For 7 crystals of space group P-6, we calculated the mean nearest-neighbour distance and lattice parameter c with MS2 as implemented in VASP. The column for mean atomic mass is derived from the formula, not from the calculations.

```
crystal     mean nearest-neighbour distance (Å)  mean atomic mass (u)   c (Å)
LaYH6O6                                    1.19                    24  3.6737
HfWN2                                      2.11                    98  5.8421
ZrWN2                                      2.12                    76  5.8765
Ca3Ag3AsP2                                 2.78                    65  4.2232
Ca3Ag3SbP2                                 2.81                    70  4.3089
Ca3Ag3BiP2                                 2.83                    79  4.3324
La2Br3Cl3                                  3.01                    78  4.4365
```

- Of all crystals listed, ZrWN2 has the largest lattice parameter c (5.8765 Å), while LaYH6O6 has the smallest lattice parameter c (3.6737 Å).
- Crystals with a larger lattice parameter c tend to have a higher mean atomic mass as well.
- The tendency does not hold for ZrWN2 and Ca3Ag3BiP2. Although ZrWN2 has a larger lattice parameter c, 5.8765 Å compared with 4.3324 Å, its mean atomic mass of 76 u is lower than the 79 u of Ca3Ag3BiP2.
- The series Ca3Ag3AsP2 4.2232 Å, Ca3Ag3SbP2 4.3089 Å, Ca3Ag3BiP2 4.3324 Å replaces one element by the next one down its group. The lattice parameter c rises with each replacement.